**Crystals that contain aluminium, calculated transverse speed of sound and formation energy**

The table below lists transverse speed of sound and formation energy for 17 crystals that contain aluminium, calculated with SevenNet-l3i5 in SevenNet.

```
crystal      structure  transverse speed of sound (km/s)  formation energy (eV/atom)
La2LuAlO6          R-3                             2.875                     -3.3907
ScAl3O6             Cm                             4.822                     -3.1052
TaAlO4            Pnc2                             3.397                     -2.8805
LaAlPbO4          I4mm                             2.455                     -2.5615
Sc3AlCu2O8        R-3m                             3.176                     -2.4506
Al4GaBi3O12         R3                             3.199                     -2.1048
Zn2AlInO5     P6_3/mmc                             3.091                     -1.9062
YAl3N4            Cmmm                             4.146                     -1.1435
Al3NiPtRu         P4mm                             2.110                     -0.8166
Al5CuIr             Cm                             2.476                     -0.4246
AlCuAgPt          Pmmm                             1.901                     -0.4004
AlCu2Pt           Cmmm                             2.052                     -0.3494
AlGa3In2As6       P3m1                             2.352                     -0.3145
AlInTe2           R-3m                             1.561                     -0.3042
Al2GaInSbN3         P1                             2.207                     -0.2854
Al5CuRu          P-6m2                             2.608                     -0.1663
AlW6Si            Pm-3                             2.261                     -0.0137
```

In most pairs of crystals, the one with the higher transverse speed of sound has the lower formation energy. Al5CuRu and Al3NiPtRu run against this tendency. Al5CuRu has the higher transverse speed of sound, 2.608 km/s against 2.110 km/s, yet its formation energy is higher: -0.1663 eV/atom against -0.8166 eV/atom.

Formation energy is highest for AlW6Si (-0.0137 eV/atom) and lowest for La2LuAlO6 (-3.3907 eV/atom). Averaged over the 7 crystals that contain oxygen, formation energy is -2.6285 eV/atom. Over the other crystals it is -0.4219 eV/atom. With almost equal transverse speed of sound (2.455 km/s, 2.476 km/s), LaAlPbO4 and Al5CuIr still differ in formation energy, at -2.5615 eV/atom and -0.4246 eV/atom.